## Shear modulus, formation energy, volume per atom and bulk modulus for a set of crystals that contain silicon

This table summarises the shear modulus, formation energy, volume per atom and bulk modulus of 12 crystals that contain silicon. The values are not measured but were calculated with PET-MAD-S 1.6 in UPET 0.3.1.

```
crystal        structure  shear modulus (GPa)  formation energy (eV/atom)  volume per atom (Å³)  bulk modulus (GPa)
Cu2HgSiTe3Se          Cc                15.34                     -0.1045                26.996               48.50
Si7GeSn4              Cm                36.05                      0.1290                24.937               64.57
SrLaAuSi3           Amm2                38.35                     -0.7301                22.985               70.11
ScZr2HfCu4Si8       I4mm                84.70                     -0.5011                15.383              120.29
ZrTiV2Si4           Pmmm                34.50                     -0.3482                14.437              135.04
ZrTaSi2Ge2            C2                96.34                     -0.4095                16.151              135.29
ZrHf3Si2N2            Pm                86.90                     -1.1865                14.896              146.86
TiNbSi4             F222               125.80                     -0.5426                14.208              147.33
TiTa2VSi8             Cm                87.98                     -0.3751                14.031              149.01
HfWSi4              F222               113.86                     -0.2959                14.500              156.92
MoSiGe              Fdd2               126.50                     -0.2242                14.109              170.72
WMoSi4              Cmmm               176.33                     -0.3864                13.295              197.29
```

No clear relation between the formation energy and the shear modulus is evident in this table. A mean formation energy of -0.6612 eV/atom is found for the 3 crystals that contain hafnium, as against -0.3324 eV/atom for the rest of the table. Within this set, the highest formation energy belongs to Si7GeSn4 (0.1290 eV/atom), while the lowest formation energy is found for ZrHf3Si2N2 (-1.1865 eV/atom).